Films with (111) faces that contain nickel: mean nearest-neighbour distance, work function, surface energy and net spin moment per atom

The following table contains calculated values: the mean nearest-neighbour distance, work function, surface energy and net spin moment per atom of 8 films with (111) faces that contain nickel, obtained with PBE in VASP.

\begin{tabular}{lrrrrrr}
\hline
crystal & crystal structure & film & mean nearest-neighbour distance (Å) & work function (eV) & surface energy (J/m²) & net moment per atom (μB) \\
\hline
FeNi3(111) & Cu3Au type & 4.1 Å & 2.421 & 5.0 & 2.0 & 1.178 \\
GaNi3(111) & Cu3Au type & 4.1 Å & 2.457 & 4.8 & 1.6 & 0.283 \\
Ni(111) & fcc & 10.2 Å & 2.470 & 5.0 & 1.9 & 0.638 \\
MnNi3(111) & Cu3Au type & 6.2 Å & 2.491 & 4.8 & 2.0 & 1.363 \\
Fe3Ni(111) & Cu3Au type & 4.1 Å & 2.501 & 4.7 & 2.1 & 2.234 \\
Ni3Pt(111) & Cu3Au type & 4.2 Å & 2.515 & 5.2 & 1.7 & 0.650 \\
Ni3Pd(111) & Cu3Au type & 6.3 Å & 2.518 & 5.0 & 1.7 & 0.628 \\
InNi3(111) & Cu3Au type & 8.6 Å & 2.548 & 4.6 & 1.2 & 0.212 \\
\hline
\end{tabular}

As the surface energy increases, the net spin moment per atom mostly increases too. Ni(111) and Ni3Pt(111) form an exception: with surface energy values of 1.9 J/m² and 1.7 J/m², the net spin moment per atom of Ni(111) (0.638 μB) is smaller than that of Ni3Pt(111) (0.650 μB). The net spin moment per atom ranges from 0.212 μB for InNi3(111) to 2.234 μB for Fe3Ni(111).